**Calculated layer spacing, mean nearest-neighbour distance and minimum direct gap for sheets that contain arsenic**

Values of layer spacing, mean nearest-neighbour distance and minimum direct gap for 7 sheets that contain arsenic are given below. They were computed with CP2K using LDA.

```
crystal                       form  layer spacing (Å)  mean nearest-neighbour distance (Å)  minimum direct gap (eV)
Sb2As2Te3Se3              2 layers              5.898                               2.6460                      0.2
TiAsI                     2 layers              6.122                               2.5919                      0.2
BAs                       3 layers              3.660                               1.9263                      0.7
As2Te2S                   2 layers              9.438                               2.7256                      0.9
MoAsF                     2 layers              5.917                               2.2799                      0.9
ZrAsBr        parallel, As over As              6.152                               2.6539                      1.1
GeAsSe                    3 layers              5.679                               2.3770                      1.6
```

The largest value of mean nearest-neighbour distance belongs to As2Te2S (2.7256 Å), the smallest to BAs (1.9263 Å). The data show a general tendency for layer spacing to increase as mean nearest-neighbour distance increases. Sb2As2Te3Se3 and TiAsI do not follow this tendency. The mean nearest-neighbour distance of Sb2As2Te3Se3 is larger (2.6460 Å vs. 2.5919 Å), yet its layer spacing is smaller than that of TiAsI (5.898 Å vs. 6.122 Å).